**Computed ionisation energy, electron affinity and minimum direct gap of films with (010) faces that contain oxygen**

The calculations covered 10 films with (010) faces that contain oxygen. They were done in GPAW 26.7.0 with PBE0@PBE. The table records the ionisation energy, electron affinity and minimum direct gap for each. We did not relax the structures here. That had been done earlier with PBEsol.

\begin{tabular}{lrrrrr}
\hline
crystal & crystal structure & film & ionisation energy (eV) & electron affinity (eV) & minimum direct gap (eV) \\
\hline
GeSnO4(010) & Cmmm & 6.6 Å & 9.450 & 5.852 & 3.6 \\
HfSiO4(010) & Cmmm & 13.0 Å & 8.929 & 4.785 & 4.1 \\
SiGeO4(010) & P2\_1/c & 8.7 Å & 10.280 & 4.732 & 5.5 \\
Ta2O5(010) & Cmmm & 19.5 Å & 7.210 & 3.766 & 4.4 \\
HfSnO4(010) & P2\_1/m & 6.9 Å & 8.564 & 3.291 & 5.3 \\
Si2N2O(010) & Cmc2\_1 & 11.0 Å & 7.917 & 2.545 & 5.5 \\
YTaO4(010) & P2/c & 16.3 Å & 9.229 & 2.484 & 6.9 \\
ZrO2(010) & Pnma & 5.1 Å & 7.312 & 1.322 & 6.0 \\
ZrHfO4(010) & Pmmn & 5.4 Å & 6.198 & 1.162 & 5.0 \\
Li4TaAlO6(010) & Amm2 & 15.5 Å & 6.768 & 0.887 & 6.2 \\
\hline
\end{tabular}

Of all the crystals, YTaO4(010) reached the largest minimum direct gap: 6.9 eV. GeSnO4(010) had the smallest minimum direct gap: 3.6 eV. A larger electron affinity generally went with a smaller minimum direct gap. This was a tendency, not a strict rule. SiGeO4(010) went against this. Its electron affinity was larger than that of ZrHfO4(010) (4.732 eV against 1.162 eV). Yet its minimum direct gap was larger: 5.5 eV against 5.0 eV.